Using the unnamed code with r2SCAN+rVV10, the change in volume per atom and distance to the site's neighbours were calculated for 21 point defects in crystals that contain bismuth. The table below shows what came out.

```
crystal,crystal structure,defect,change in volume (%),mean distance to neighbours (Å)
MgBi2O6,P4_2/mnm,"P-doped, cell of 36 atoms",10.92,1.49
BaBiO3,C2/m,25% As,-6.22,1.87
Pt2Bi2O7,Fd-3m,"Ga-doped, cell of 44 atoms",-0.82,2.01
Bi2SeO2,I4/mmm,"Nb-doped, cell of 25 atoms",-2.15,2.11
BaBBiS4,P-1,"In-doped, cell of 42 atoms",1.65,2.44
LaBiTeO2,I4mm,"Ge-doped, cell of 25 atoms",1.91,2.45
CaMnBiAs,I4/mmm,"Ni-doped, +3% biaxial strain in the (001) plane, cell of 40 atoms",-0.81,2.52
VFeBi,half-Heusler,"Ta-doped, cell of 24 atoms",1.08,2.57
SrBi2O4,C2/m,"Se-doped, cell of 28 atoms",10.51,2.58
GeSnBi4Te8,C2/m,"P-doped, cell of 28 atoms",-2.84,2.72
Pb2Bi2Te5,P-3m1,25% Ga,-3.20,2.79
GaInBiAs,R3m,"Pb-doped, cell of 28 atoms",1.64,2.86
Bi4Te3,R-3m,"Se-doped, cell of 28 atoms",-0.97,2.90
Ge2BiSbTe5,R3m,"Hf-doped, cell of 36 atoms",-0.57,2.92
Ge3Bi2Te6,Cm,"Sb-doped, cell of 33 atoms",0.67,2.96
GeBi2Te4,R-3m,"In-doped, cell of 28 atoms",-1.11,3.04
Li2MgBi,P4/mmm,"In-doped, cell of 32 atoms",-0.47,3.08
Bi3Se4,R-3m,"Br-doped, cell of 28 atoms",0.94,3.18
SiBi4Te7,P-3m1,25% Pb,-2.08,3.19
Bi2TeO2,I4/mmm,"Sb-doped, cell of 25 atoms",0.70,3.73
Ba10Al10InBi,Pmm2,5% Y,-0.95,3.93
```

Among these crystals, the change in volume per atom is largest for P-doped MgBi2O6, where it reaches 10.92 %. It is smallest for BaBiO3 with 25% As, at −6.22 %. It is natural to ask whether the change in volume per atom and the distance to the site's neighbours are linked. For the crystals in this table, there is no clear sign that they are.